## Table of maximum shift of a host atom and defect formation energy for point defects in crystals that contain silicon

Each of the 9 point defects in crystals that contain silicon below is given with its maximum shift of a host atom and defect formation energy. These were calculated with MACE-MPA-0 in MACE 0.3.16.

| crystal | crystal structure | defect | max. shift of a host atom (Å) | defect formation energy (eV) |
|---|---|---|---|---|
| Si2Ge | Cm | Si-on-Ge antisite (site 3 of 3), cell of 36 atoms | 0.035 | -0.05 |
| SiGe3 | P-6m2 | H interstitial, cell of 33 atoms | 0.487 | 0.98 |
| HfTi3Be4Si4 | P2/m | C interstitial, cell of 25 atoms | 0.329 | 1.00 |
| Al2SiO5 | Pnnm | O interstitial, cell of 33 atoms | 0.300 | 1.99 |
| Si6Ge3Sn2C | P1 | C-on-Si antisite (site 5 of 6), cell of 36 atoms | 0.440 | 2.13 |
| Si5SnC6 | P3m1 | Si-on-C antisite (site 5 of 6), cell of 48 atoms | 0.265 | 3.40 |
| Li4SiO4 | P-1 | Li vacancy (site 1 of 4), cell of 53 atoms | 0.234 | 3.54 |
| Al2Ga2SiO8 | C2/m | O vacancy (next to 1 Al and 2 Si), cell of 38 atoms | 0.225 | 6.24 |
| SiO2 | P4_2/mnm | C interstitial, cell of 25 atoms | 0.869 | 9.81 |

At 0.869 Å, the maximum shift of a host atom of the C interstitial in SiO2 is the largest here. The maximum shift of a host atom of the Si-on-Ge antisite in Si2Ge, 0.035 Å, is the smallest. Sorting these crystals by defect formation energy gives no clear order in maximum shift of a host atom.

Each defect is neutral. Its energy assumes atoms are exchanged with the pure elements.